Using VASP with r2SCAN+D3(BJ), I obtained minimum direct gap and lattice parameter b for 14 crystals of space group Pm. These are listed in the table.

```
crystal	minimum direct gap (eV)	b (Å)
Al8Te3Se3S2	1.3	3.826
WMoSe3S	1.4	3.268
Mo4Te3SeS4	1.2	3.314
Mo4Te3Se5	1.1	3.389
MoSeS	1.2	3.234
In8Se7S	0.9	4.005
Sn4Se7S	1.1	3.806
GaIn3S4	1.3	3.788
Ga2In2AsP3	0.7	4.027
GaIn7Te4Se4	0.5	4.143
ZrPtSe2S2	0.9	3.678
Mo2TeSe2S	1.1	3.324
In4Se3S	0.9	3.986
Mo2SeS3	1.7	3.204
```

In most cases a larger minimum direct gap goes along with a smaller lattice parameter b. An exception is Al8Te3Se3S2: its minimum direct gap (1.3 eV) is larger than that of Mo2TeSe2S (1.1 eV), yet its lattice parameter b (3.826 Å) is larger than that of Mo2TeSe2S (3.324 Å). Of all the crystals, GaIn7Te4Se4 has the largest lattice parameter b, at 4.143 Å, and Mo2SeS3 has the smallest, at 3.204 Å. For the 6 crystals that contain molybdenum, the lattice parameter b averages 3.289 Å. For all other crystals in the table it averages 3.907 Å.